### Table of electron affinity, band gap and ionisation energy: films that contain hafnium

We calculated electron affinity, band gap and ionisation energy for 12 films that contain hafnium with PBEsol, running GPAW. The values follow.

```
crystal,crystal structure,film,electron affinity (eV),band gap (eV),ionisation energy (eV)
HfSnS4(100),P2_1,18.6 Å,5.849,0.6,6.5
Hf3Se2O4(001),–,"8 Å, Se at the surface",4.904,0.9,5.8
HfSiC2(11-20),P3m1,8.3 Å,3.087,0.9,4.0
HfTiSeO3(001),–,"7 Å, Se at the surface",4.741,1.3,6.1
Cs2HfS3(010),P2_1/m,5.8 Å,2.465,1.8,4.2
Hf3SiO8(010),Cmmm,9.9 Å,5.005,2.1,7.1
Rb2CaHfSe4(010),C2/m,8.1 Å,2.374,2.2,4.5
HfTiO4(001),P2/c,7.6 Å,3.769,2.3,6.1
HfSnO4(010),P2_1/c,9.6 Å,5.416,2.5,7.9
Y2HfO5(001),Cmcm,10.8 Å,1.285,3.2,4.5
BaLaYHfO6(001),–,"9 Å, Y at the surface",1.503,3.3,4.8
HfPbO3(001),Pnma,5.8 Å,1.946,3.6,5.5
```

- The electron affinity is largest for HfSnS4(100) and smallest for Y2HfO5(001).
- Ionisation energy and electron affinity tend to rise together in this table.
- The tendency fails for BaLaYHfO6(001) and HfSiC2(11-20): ionisation energy 4.8 eV against 4.0 eV, electron affinity 1.503 eV against 3.087 eV. The crystal with the higher ionisation energy, BaLaYHfO6(001), has the smaller electron affinity.